# Worked example: density of states near the Fermi level and degree of spin polarisation near the Fermi level of crystals of the WC type

We start from a table of 10 crystals of the WC type. The columns give the density of states near the Fermi level and degree of spin polarisation near the Fermi level, which were obtained from PBE calculations run in FLEUR MaX-R8.1. A relaxation with PBEsol provided the crystal structures for these calculations.

```
crystal  DOS within 0.2 eV of the Fermi level (states/eV per atom)  degree of spin polarisation (%)
NiPt                                                          1.69                            74.13
AgRu                                                          1.37                             2.37
CuRh                                                          1.31                            14.70
HfV                                                           1.40                            48.06
CoW                                                           1.01                            15.29
CoPd                                                          1.00                            73.45
TiAu                                                          1.06                             4.92
CoCu                                                          0.98                            65.12
MgCo                                                          1.27                            64.98
CoPt                                                          0.96                            62.85
```

If we sort the crystals by degree of spin polarisation near the Fermi level, the density of states near the Fermi level values come out in no recognisable order.